## Band gaps of crystals of the CdI2 type

Listed are 12 crystals of the CdI2 type and their band gaps. The calculations used HSE06 and were carried out in VASP 6.6.1. The structures come from an earlier relaxation with r2SCAN+rVV10. Unlike the other columns, the mean atomic mass needs no calculation. The formula fixes it.

| crystal | mean atomic mass (u) | band gap (eV) |
|---|---|---|
| CoCl2 | 43.28 | 4.1 |
| MoTe2 | 117.05 | 0.0 |
| Se2C | 56.65 | 0.0 |
| Te2C | 89.07 | 0.0 |
| PtO2 | 75.69 | 2.9 |
| WS2 | 82.65 | 0.0 |
| PtS2 | 86.40 | 1.2 |
| SiS2 | 30.74 | 2.2 |
| HfS2 | 80.87 | 1.8 |
| SnS2 | 60.94 | 2.3 |
| NiO2 | 30.23 | 2.4 |
| PtTe2 | 150.09 | 0.0 |

Taken as a group, the 3 crystals that contain tellurium have a mean band gap of 0.0 eV. The remaining crystals have a mean of 1.9 eV. In most pairs of crystals, the one with the higher mean atomic mass has the smaller band gap. Compare PtO2 with SiS2. With 75.69 u against 30.74 u, PtO2 has the higher mean atomic mass. Its band gap, however, is larger, at 2.9 eV against 2.2 eV.